Elastic constant C44, elastic constant C13 and formation energy across a set of crystals that contain mercury

We start from 21 crystals that contain mercury. For each of them the table gives the elastic constant C44, elastic constant C13 and formation energy, calculated at the PET-OMat-S level with UPET.

\begin{tabular}{lrrrr}
\hline
crystal & structure & C44 (GPa) & C13 (GPa) & formation energy (eV/atom) \\
\hline
Hg5Te4Se & R3m & 12.2 & 19.9 & -0.159 \\
Hg2TeSe & P3m1 & 11.6 & 22.6 & -0.164 \\
Hg3TeSe2 & P3m1 & 11.5 & 23.9 & -0.172 \\
MgHg3Te2Se2 & P3m1 & 11.2 & 24.7 & -0.369 \\
Ni2HgSe3 & P-3m1 & 10.4 & 26.0 & -0.262 \\
Hg4As2S & P4/mmm & 7.7 & 27.2 & 0.199 \\
Hg5TeSe2S2 & R3m & 13.5 & 27.7 & -0.140 \\
CaLa4HgSe8 & I-4 & 18.9 & 27.7 & -1.715 \\
Hg8Te3SeS4 & P3m1 & 10.9 & 28.1 & -0.116 \\
ZnCdHgSe3 & P3m1 & 16.0 & 30.5 & -0.484 \\
Zn3Hg5Se7S & R3m & 16.7 & 31.4 & -0.353 \\
Cd2HgTe2Se & I-4m2 & 20.5 & 31.4 & -0.401 \\
Cd3Hg3TeS5 & P3m1 & 13.8 & 32.8 & -0.333 \\
Zn4HgTe5 & I-4 & 26.8 & 33.0 & -0.409 \\
Zn2HgTe2Se & I-4m2 & 26.8 & 33.1 & -0.409 \\
Zn4Hg4SeS7 & P3m1 & 20.7 & 38.2 & -0.425 \\
GaCuHg2Se4 & I-4 & 27.6 & 42.2 & -0.332 \\
Zn3HgSe4 & P-4m2 & 32.4 & 42.7 & -0.570 \\
Cu2HgSiSe4 & I-4 & 31.2 & 49.3 & -0.261 \\
MnHg3 & P4/mmm & 12.8 & 54.2 & 0.292 \\
MnBe3Au3Hg & R3 & 20.4 & 81.7 & 0.030 \\
\hline
\end{tabular}

Crystals with a higher elastic constant C13 mostly have a higher elastic constant C44 as well, although this is a tendency rather than a strict rule. The tendency does not hold for MnHg3 and Cd2HgTe2Se. The elastic constant C13 of MnHg3 is higher, 54.2 GPa against 31.4 GPa, but its elastic constant C44, 12.8 GPa, is lower than that of Cd2HgTe2Se, 20.5 GPa.

Another case that goes against the trend involves Hg4As2S and Hg5Te4Se. Although the elastic constant C13 of Hg4As2S (27.2 GPa) is higher than that of Hg5Te4Se (19.9 GPa), the elastic constant C44 of Hg4As2S (7.7 GPa) is lower than that of Hg5Te4Se (12.2 GPa). Of the crystals in the table, MnBe3Au3Hg has the highest elastic constant C13, 81.7 GPa, and Hg5Te4Se has the lowest, 19.9 GPa.